Table of density and mean nearest-neighbour distance for crystals of space group Cm

PBEsol calculations in the unnamed plane-wave code gave the density and mean nearest-neighbour distance listed here for 9 crystals of space group Cm. The mean atomic mass is not a calculated result but follows from the formula.

```
crystal       density (g/cm³)  mean atomic mass (u)  mean nearest-neighbour distance (Å)
CdHg3Se4                7.454                128.76                               2.6457
ZrTaV4                  8.635                 79.32                               2.6273
HfMoAs4                 8.893                 95.69                               2.5927
AlIn2BSb4               5.508                 94.31                               2.5156
AlGaIn3As5              5.240                 81.58                               2.5092
MgCd2Hg3S6              5.859                 86.94                               2.4995
TaNbMo4P6               8.007                 70.29                               2.4515
AlGaIn2As2P2            4.648                 67.27                               2.4369
Al3InAs3P               4.012                 56.44                               2.4267
```

The highest density belongs to HfMoAs4 at 8.893 g/cm³, the lowest density to Al3InAs3P at 4.012 g/cm³. On the whole, the density is higher where the mean nearest-neighbour distance is larger. AlIn2BSb4 and TaNbMo4P6 are an exception. With 2.5156 Å against 2.4515 Å, AlIn2BSb4 has the larger mean nearest-neighbour distance, yet its density of 5.508 g/cm³ is lower than the 8.007 g/cm³ of TaNbMo4P6. Crystals that contain indium (4 in the table) average 4.852 g/cm³ in density, the rest 7.770 g/cm³. Whether every one of these crystals can actually be made is not settled by such calculations. Some exist only on paper.